## Crystals that contain scandium, band gaps

Values for band gaps of 6 crystals that contain scandium come from r2SCAN+SOC calculations run in VASP. All structures had been relaxed with r2SCAN before these runs. Mean atomic masses are from the formulas, not from the runs.

```
crystal   structure  mean atomic mass (u)  band gap (eV)
ScMnS2       P4/mmm                    41            0.0
ScSn3      P6_3/mmc                   100            0.0
ScS       rock salt                    39            0.0
ScN         WC type                    29            0.2
Sc3InN4      P4/mmm                    38            0.7
LiScRhSb      F-43m                    69            1.0
```

I see no consistent link between the mean atomic mass and the band gap in these data.